**Band gaps of crystals that contain zinc**

The table below lists the band gaps of 10 crystals that contain zinc, as calculated with TM in VASP. The crystal structures used in these calculations had previously been relaxed with r2SCAN. Unlike the other columns, the mean atomic mass is determined by the formula alone and was not calculated.

| crystal | structure | mean atomic mass (u) | band gap (eV) |
|---|---|---|---|
| ZnGa2In2CuO8 | Pm | 44.71 | 0.0 |
| ZnNiCu2 | P4/mmm | 62.79 | 0.0 |
| ZnS | P6_3mc | 48.72 | 2.3 |
| Cu2ZnSnSe4 | I-4 | 78.38 | 0.0 |
| ZnCu2GeSe4 | I-42m | 72.62 | 0.0 |
| Zn5Te2Se3 | R3m | 81.90 | 0.8 |
| Sc4ZnAs4S | R3m | 57.70 | 1.3 |
| ZnCu2GeSe4 | I-4 | 72.62 | 0.2 |
| ZnCu2GeSe4 | Aem2 | 72.62 | 0.0 |
| MgZn2N2 | P-3m1 | 36.62 | 0.3 |

In these data the mean atomic mass shows no consistent dependence on the band gap.